### Crystals of space group Pmmm and their longitudinal speed of sound and net spin moment per atom

Here we collect 12 crystals of space group Pmmm. For each one the table gives the longitudinal speed of sound and net spin moment per atom, calculated with PBEsol using VASP.

| crystal | longitudinal speed of sound (km/s) | net moment per atom (μB) |
|---|---|---|
| FeCoPt2 | 4.9 | 1.37 |
| FeNiPt2 | 4.9 | 1.02 |
| TiAlCoPt | 5.5 | 0.19 |
| FeCo2Pt | 5.4 | 1.58 |
| FePd3 | 5.1 | 1.00 |
| Fe2CoNi | 5.7 | 1.77 |
| CoNiCu2 | 5.6 | 0.51 |
| Fe2NiPt | 5.3 | 1.60 |
| FeNi5 | 6.3 | 0.95 |
| Fe2PdPt | 5.2 | 1.61 |
| Co3Ag | 5.3 | 1.24 |
| TiTaCoRu | 5.4 | 0.38 |

Taking only the 6 crystals that contain platinum, the mean longitudinal speed of sound comes to 5.2 km/s. The rest of the table gives 5.6 km/s. In this table there is no clear relation between net spin moment per atom and longitudinal speed of sound.